Overview of formation energy, density and volume per atom in crystals of space group P6_3/mmc

Values of formation energy, density and volume per atom were calculated for 9 crystals of space group P6_3/mmc using MACE-MPA-0 in MACE and are tabulated here. Mean atomic masses are taken from the chemical formulas, not from the calculations.

```
crystal     mean atomic mass (u)  formation energy (eV/atom)  density (g/cm³)  volume per atom (Å³)
LiHg3                        152                     -0.1911           11.217                 22.53
Cr2AlC                        36                     -0.2084            5.357                 11.08
Li2SiPb                       62                      0.1355            4.514                 22.91
LaMg2                         63                      0.0369            3.693                 28.10
Ba3CaTa2O9                    64                     -3.1752            6.604                 16.06
ZrAl2                         48                     -0.5349            4.542                 17.69
Hf2SnC                       122                     -0.8275           11.611                 17.44
VRh3                          90                     -0.3852           10.835                 13.78
HfC                           95                     -0.6998           11.101                 14.25
```

The density ranges from 3.693 g/cm³ for LaMg2 to 11.611 g/cm³ for Hf2SnC. As a rule, the mean atomic mass rises as the density rises, although individual crystals deviate.

Compare Cr2AlC and LaMg2: the density is 5.357 g/cm³ for Cr2AlC and 3.693 g/cm³ for LaMg2, so Cr2AlC has the higher density. Its mean atomic mass is nevertheless lower, at 36 u against 63 u. LaMg2 is less dense than Cr2AlC although its atoms are heavier. The reason is the volume per atom, which is 28.10 Å³ for LaMg2 against 11.08 Å³ for Cr2AlC.